Films that contain arsenic, calculated surface energy and band gap

This table covers 8 films that contain arsenic. Listed are surface energy and band gap, calculated at the r2SCAN level with VASP.

| crystal | crystal structure | film | surface energy (J/m²) | band gap (eV) |
|---|---|---|---|---|
| Al2GaAs2P(11-20) | P3m1 | 4.0 Å | 0.68 | 2.28 |
| In2CuAsSe2(100) | I-4m2 | 4.2 Å | 0.39 | 0.74 |
| AlGaInAs3(010) | Imm2 | 6.2 Å | 0.75 | 0.53 |
| CsCd4As3(11-20) | R-3m | 6.7 Å | 0.43 | 0.28 |
| LaAs2(010) | P2_1/c | 13.7 Å | 0.79 | 0.00 |
| VCrAs2(010) | Pmc2_1 | 12.3 Å | 2.22 | 0.00 |
| CaAs(10-10) | P-62m | 11.3 Å | 0.97 | 0.00 |
| TaAsP(100) | C2/m | 12.0 Å | 1.67 | 0.00 |

The highest surface energy in the table belongs to VCrAs2(010) at 2.22 J/m², the lowest to In2CuAsSe2(100) at 0.39 J/m². Crystals with a higher surface energy mostly have a smaller band gap. An exception: Al2GaAs2P(11-20) has a surface energy of 0.68 J/m² against 0.39 J/m² for In2CuAsSe2(100), so the higher value, but a band gap of 2.28 eV against 0.74 eV, which is larger.